Crystals with the hcp structure: elastic constant C44, Young's modulus and elastic constant C11

Here we collect the elastic constant C44, Young's modulus and elastic constant C11 of 12 crystals with the hcp structure. Every value was calculated with PBEsol, using GPAW 26.7.0.

```
crystal  C44 (GPa)  Young's modulus (GPa)  C11 (GPa)
Os          277.28                  697.5      795.6
Ru          204.71                  535.7      628.2
Be          162.10                  328.1      312.9
Cu           48.28                  152.6      244.8
Ti           42.25                  121.5      182.3
Zn           35.68                   81.9      161.9
Pd           32.88                  126.6      285.2
Ag           30.70                   96.4      167.3
Au           25.94                   87.8      220.9
Cd           14.04                   58.6      132.3
Tl            9.59                   16.5       39.6
Na            2.26                    7.9       12.9
```

On the whole, crystals with a higher Young's modulus also have a higher elastic constant C44, though not every pair follows this. Ag goes against this: its Young's modulus is higher than that of Zn (96.4 GPa against 81.9 GPa), yet its elastic constant C44 is lower (30.70 GPa against 35.68 GPa). The elastic constant C44 ranges from 2.26 GPa for Na up to 277.28 GPa for Os.